Below, 8 zinc vacancies are compared by their maximum gap near the Fermi level and defect formation energy, each calculated with PBEsol as implemented in Quantum ESPRESSO 7.5.

```
crystal     crystal structure                                                                                defect  max. gap near the Fermi level (eV)  defect formation energy (eV)
NaZnAs                 P4/nmm                Zn vacancy, +2.25% biaxial strain in the (001) plane, cell of 23 atoms                                0.38                          1.28
Zn2CdHgS4                P3m1  Zn vacancy (site 1 of 2), +2.4% biaxial strain in the (0001) plane, cell of 31 atoms                                0.86                          3.69
ZnTe                 wurtzite                                                          Zn vacancy, cell of 35 atoms                                1.30                          2.11
Zn3SiGe2N6               C2/m                                            Zn vacancy (site 1 of 2), cell of 35 atoms                                1.47                          2.10
Zn4SiSnO8                 I-4                                                          Zn vacancy, cell of 27 atoms                                1.82                          6.22
ZnS                  wurtzite                                                          Zn vacancy, cell of 35 atoms                                2.19                          4.09
V2ZnO6                     C2                                                          Zn vacancy, cell of 35 atoms                                2.55                          6.36
Zn2AlGa3O8               R-3m                                                          Zn vacancy, cell of 27 atoms                                2.73                          6.48
```

Broadly, crystals with a larger maximum gap near the Fermi level also tend to have a higher defect formation energy. Still, there are departures from the trend, such as the Zn vacancy in Zn3SiGe2N6 and the Zn vacancy in Zn2CdHgS4. Here the Zn vacancy in Zn3SiGe2N6 has the larger maximum gap near the Fermi level, at 1.47 eV against 0.86 eV, while its defect formation energy is lower, at 2.10 eV against 3.69 eV. The mean defect formation energy is 6.35 eV among the 3 crystals that contain oxygen and 2.65 eV among the rest. The defects are neutral, and their energies refer to atoms exchanged with the pure elements.